### Calculated values: band gaps of crystals of space group Cm

Calculation setup: PBEsol+D3, code GPAW. The table gives band gaps for 8 crystals of space group Cm. Geometries come from an earlier relaxation with PBE. The average atomic mass column is taken from the chemical formula, not computed.

\begin{tabular}{lrr}
\hline
crystal & mean atomic mass (u) & band gap (eV) \\
\hline
Si3GeC6 & 22.9 & 0.000 \\
AlGa2InO6 & 37.7 & 2.031 \\
MgZn2CdO4 & 41.4 & 0.683 \\
Lu2AlGaO6 & 54.3 & 2.905 \\
Al4SbAs3 & 56.8 & 0.910 \\
In8SbN7 & 71.1 & 0.000 \\
AlGaInSb3 & 96.1 & 0.000 \\
Cs2SnI3BrCl2 & 101.8 & 0.684 \\
\hline
\end{tabular}

Mean band gap: 1.873 eV for the 3 crystals that contain oxygen, 0.319 eV for the remaining ones. I see no consistent connection between mean atomic mass and band gap in these data.